For 12 crystals of space group Imm2, the table gives the mean nearest-neighbour distance, bulk modulus and estimated Vickers hardness. These are calculated values, obtained with SevenNet-0 in SevenNet. The mean atomic mass in the table is taken from the formula, not from the calculations.

```
crystal,mean atomic mass (u),mean nearest-neighbour distance (Å),bulk modulus (GPa),estimated Vickers hardness (GPa)
Al2In3P5,55,2.4457,65.54,5
Al4BAs5,49,2.3310,71.05,5
Al2In3As4P,73,2.5165,53.62,4
In5AsP4,77,2.5800,54.84,4
In3AsPN,77,2.4128,60.54,3
In3As2P,88,2.6094,46.29,3
GaIn2Sb3,111,2.7635,37.32,2
SiGe,50,2.4068,69.70,5
Si4Ge3Sn3,69,2.4894,57.25,3
Al3As2P,44,2.4128,79.35,6
Si2Ge3Sn,65,2.4700,56.24,3
AlGaIn3P5,60,2.4716,64.61,4
```

The highest bulk modulus in the table belongs to Al3As2P, at 79.35 GPa. At the other end, GaIn2Sb3 has the lowest bulk modulus, at 37.32 GPa. There is a general tendency for a higher mean atomic mass to go with a lower bulk modulus. Do not expect it to hold for every pair. A case that breaks the pattern is In3AsPN. Its mean atomic mass of 77 u is higher than the 65 u of Si2Ge3Sn, and yet its bulk modulus, at 60.54 GPa, is higher than the 56.24 GPa of Si2Ge3Sn. Among these crystals, 5 contain aluminium. Their mean bulk modulus is 66.83 GPa, while the rest have a mean bulk modulus of 54.60 GPa.